### Table of Poisson's ratio, volume per atom and elastic constant C33 for crystals of space group R3m that contain germanium

This table holds calculated Poisson's ratio, volume per atom and elastic constant C33 for 12 crystals of space group R3m that contain germanium. The method is PET-OMAD-S, the program UPET.

```json
[
  {"crystal": "CsGeBr3", "Poisson's ratio": 0.220, "volume per atom (Å³)": 33.526, "C33 (GPa)": 19.74},
  {"crystal": "VGe2Sb", "Poisson's ratio": 0.354, "volume per atom (Å³)": 19.056, "C33 (GPa)": 102.75},
  {"crystal": "GeS", "Poisson's ratio": 0.244, "volume per atom (Å³)": 19.494, "C33 (GPa)": 52.47},
  {"crystal": "CsGeCl3", "Poisson's ratio": 0.205, "volume per atom (Å³)": 29.806, "C33 (GPa)": 19.69},
  {"crystal": "CsGeI3", "Poisson's ratio": 0.254, "volume per atom (Å³)": 40.638, "C33 (GPa)": 17.02},
  {"crystal": "GeTe", "Poisson's ratio": 0.221, "volume per atom (Å³)": 26.107, "C33 (GPa)": 46.53},
  {"crystal": "Ge11Sn3", "Poisson's ratio": 0.276, "volume per atom (Å³)": 25.249, "C33 (GPa)": 108.33},
  {"crystal": "Si4GePbN8", "Poisson's ratio": 0.238, "volume per atom (Å³)": 9.688, "C33 (GPa)": 486.16},
  {"crystal": "GeSe", "Poisson's ratio": 0.232, "volume per atom (Å³)": 22.011, "C33 (GPa)": 37.23},
  {"crystal": "SiGe9", "Poisson's ratio": 0.246, "volume per atom (Å³)": 22.464, "C33 (GPa)": 134.86},
  {"crystal": "ZnGeN2", "Poisson's ratio": 0.289, "volume per atom (Å³)": 11.496, "C33 (GPa)": 308.25},
  {"crystal": "Si7Ge3Sn4", "Poisson's ratio": 0.322, "volume per atom (Å³)": 24.222, "C33 (GPa)": 117.68}
]
```

Si4GePbN8 has the highest elastic constant C33, 486.16 GPa, and CsGeI3 the lowest, 17.02 GPa. The volume per atom mostly falls as the elastic constant C33 rises: a higher elastic constant C33 tends to mean a smaller volume per atom. Exceptions exist. For Ge11Sn3, the elastic constant C33 is 108.33 GPa and the volume per atom 25.249 Å³, for GeSe they are 37.23 GPa and 22.011 Å³, so the elastic constant C33 of Ge11Sn3 is higher while its volume per atom is larger. In the series CsGeCl3 19.69 GPa, CsGeBr3 19.74 GPa, CsGeI3 17.02 GPa, one element moves down its group, but the elastic constant C33 does not change in one direction throughout.